**Table of crystals of space group P3m1 that contain carbon with their computed elastic constant C13 and maximum zone-centre phonon frequency without LO shift**

Let's start with the table. It holds the elastic constant C13 and maximum zone-centre phonon frequency without LO shift of 15 crystals of space group P3m1 that contain carbon, all computed with PBEsol in the unnamed plane-wave code.

| crystal | C13 (GPa) | max. phonon at Γ, no LO shift (cm⁻¹) |
|---|---|---|
| WMoC | 232.5 | 636.6 |
| Hf2NbCN2 | 187.3 | 643.8 |
| HfTiWC3 | 183.1 | 668.9 |
| HfTi2CN2 | 166.4 | 648.2 |
| V2WCN2 | 149.8 | 739.5 |
| Ta3VCN3 | 144.1 | 692.7 |
| TaNbC | 137.9 | 650.2 |
| NbVC | 124.7 | 653.6 |
| HfTa3Al2C2 | 118.1 | 670.9 |
| ZrTa3Al2C2 | 116.7 | 668.7 |
| TiTa3Al2C2 | 114.2 | 686.7 |
| MoSi2C3 | 107.0 | 790.1 |
| Si5SnC6 | 62.4 | 933.7 |
| SiSnC2 | 61.7 | 795.4 |
| Si7GeC8 | 58.5 | 931.0 |

In general, a higher maximum zone-centre phonon frequency without LO shift comes with a lower elastic constant C13 in this table, with some exceptions. Not every pair fits. For V2WCN2 the maximum zone-centre phonon frequency without LO shift is 739.5 cm⁻¹ and for ZrTa3Al2C2 it is 668.7 cm⁻¹, so V2WCN2 is ahead there. Its elastic constant C13, however, is higher: 149.8 GPa for V2WCN2, 116.7 GPa for ZrTa3Al2C2. Look also at HfTiWC3 and TaNbC. Here HfTiWC3 has the higher maximum zone-centre phonon frequency without LO shift, 668.9 cm⁻¹ against 650.2 cm⁻¹, while its elastic constant C13, at 183.1 GPa, is higher than that of TaNbC, which is 137.9 GPa. If you replace one element by the one below it in the same group, you might expect a steady trend in maximum zone-centre phonon frequency without LO shift, but TiTa3Al2C2 686.7 cm⁻¹, ZrTa3Al2C2 668.7 cm⁻¹, HfTa3Al2C2 670.9 cm⁻¹ shows none.